**A table of density of states near the Fermi level, change in volume per atom and distance to the site's neighbours for point defects in crystals that contain silver**

Let me start with what is in the table: 12 point defects in crystals that contain silver and their density of states near the Fermi level, change in volume per atom and distance to the site's neighbours, each value from a VASP calculation with r2SCAN.

| crystal | crystal structure | defect | DOS within 0.4 eV of the Fermi level (states/eV per atom) | change in volume (%) | mean distance to neighbours (Å) |
|---|---|---|---|---|---|
| Ag5Pb2O6 | P-31m | 25% Al | 0.1 | -6.5 | 1.97 |
| AgPt | R-3m | 25% Li | 0.4 | -3.1 | 2.80 |
| Li2InAg | F-43m | Ni-doped, cell of 32 atoms | 0.3 | -2.0 | 2.69 |
| VAgSeO | Pmm2 | 25% N | 0.3 | -0.8 | 1.84 |
| Ag | R-3m | 3.7% Au | 0.3 | -0.2 | 2.91 |
| Zr2Ag | I4/mmm | Au-doped, cell of 27 atoms | 0.7 | -0.1 | 3.10 |
| Ag3Sb | Pmm2 | 8.33% Zn | 0.3 | 0.0 | 3.00 |
| AlAg | Pm | Ga-doped, cell of 32 atoms | 0.3 | 0.1 | 2.85 |
| TiAg | P4/nmm | 6.25% In | 0.5 | 0.8 | 2.95 |
| Li2AgP | P6_3/mmc | 6.25% Cd | 0.1 | 1.7 | 2.91 |
| SrAg4Sb2 | R-3m | 25% Cd | 0.2 | 1.9 | 3.18 |
| GaAg2 | P-62m | Sn-doped, cell of 27 atoms | 0.3 | 2.2 | 2.92 |

If we look down the distance to the site's neighbours column, SrAg4Sb2 with 25% Cd has the largest distance to the site's neighbours, 3.18 Å, while VAgSeO with 25% N has the smallest distance to the site's neighbours, 1.84 Å. Broadly, crystals with a larger distance to the site's neighbours also have a larger change in volume per atom, though not every pair follows this. Not every pair fits. With 3.10 Å, Au-doped Zr2Ag has a larger distance to the site's neighbours than Li2AgP with 6.25% Cd (2.91 Å), and still its change in volume per atom of -0.1 % is smaller than that of Li2AgP with 6.25% Cd, 1.7 %.